The table below gives the maximum atomic spin moment and gap between filled and empty levels of 14 point defects in crystals that contain bromine, all calculated with HSE06@PBE in GPAW 26.7.0. The structures had already been relaxed with PBE+D3(BJ) before any of these calculations.

| crystal | crystal structure | defect | max. spin moment of an atom (μB) | gap between filled and empty levels (eV) |
|---|---|---|---|---|
| MgBr2 | CdI2 type | Se-doped, −0.5% biaxial strain in the (0001) plane, cell of 27 atoms | 0.32 | 1.48 |
| MoTe4Br | P-1 | Cl-doped, cell of 24 atoms | 0.27 | 0.69 |
| ZrHfBr8 | P2 | Br vacancy (site 4 of 4), cell of 29 atoms | 0.31 | 1.10 |
| SiPBr | Ima2 | Te-doped, cell of 30 atoms | 0.18 | 0.87 |
| CdHgI2Br2 | P-4m2 | Te-doped, cell of 24 atoms | 0.34 | 1.09 |
| NbSeSBr2 | C2/m | As-doped, cell of 30 atoms | 0.31 | 0.98 |
| GaSBr | Pmmn | Te-doped, cell of 24 atoms | 0.34 | 1.08 |
| BiSBr | Pnma | Sn-doped, cell of 24 atoms | 0.19 | 0.61 |
| Te6Br2O11 | Cmcm | O interstitial, cell of 39 atoms | 0.81 | 2.45 |
| Pb2I3Br | P3m1 | Br vacancy, cell of 23 atoms | 0.07 | 0.60 |
| SnPb2I4Br2 | P3m1 | Te-doped, cell of 36 atoms | 0.20 | 0.15 |
| BeBr2 | Ibam | Br interstitial, cell of 31 atoms | 0.30 | 1.68 |
| PdBr2 | C2/c | 4.17% Te | 0.22 | 1.06 |
| HgIBr | P-4m2 | 25% Te | 0.32 | 0.70 |

On the whole, crystals with a larger gap between filled and empty levels also have a larger maximum atomic spin moment, though not without exceptions. The Br interstitial in BeBr2 goes against this: its gap between filled and empty levels is larger than that of Te-doped GaSBr (1.68 eV against 1.08 eV), yet its maximum atomic spin moment is smaller (0.30 μB against 0.34 μB).